## Computed minimum optical phonon frequency, longitudinal speed of sound and elastic constant C12 of crystals of space group I4/m

The following data cover 10 crystals of space group I4/m. For each, the table gives the minimum optical phonon frequency, longitudinal speed of sound and elastic constant C12, calculated with PBEsol in the unnamed plane-wave code.

```
crystal	min. optical phonon at Γ (cm⁻¹)	longitudinal speed of sound (km/s)	C12 (GPa)
Ta4NbC4	147	6.3	167.0
Sc4AlN5	111	10.0	119.7
CrNi4	213	6.7	166.8
Au4W	78	3.6	189.2
HfTi4N4	151	7.8	123.2
Ba4CaO5	-140	4.7	53.8
Zr5Se4	87	4.5	62.3
Y4HfN5	63	7.2	95.6
Ba4SrO5	53	4.7	52.5
Sc5GeTe4	57	4.6	41.4
```

The minimum optical phonon frequency ranges from −140 cm⁻¹ for Ba4CaO5 to 213 cm⁻¹ for CrNi4. As a rule, crystals with a higher elastic constant C12 also have a higher minimum optical phonon frequency, though the tendency is not strict. Compare Au4W with HfTi4N4: the elastic constant C12 of Au4W is higher (189.2 GPa against 123.2 GPa), while its minimum optical phonon frequency is lower (78 cm⁻¹ against 151 cm⁻¹). This runs against the tendency. When checking the phonon frequencies below, look first for negative entries. Each of them marks an imaginary frequency, which means the structure is not stable in the form listed.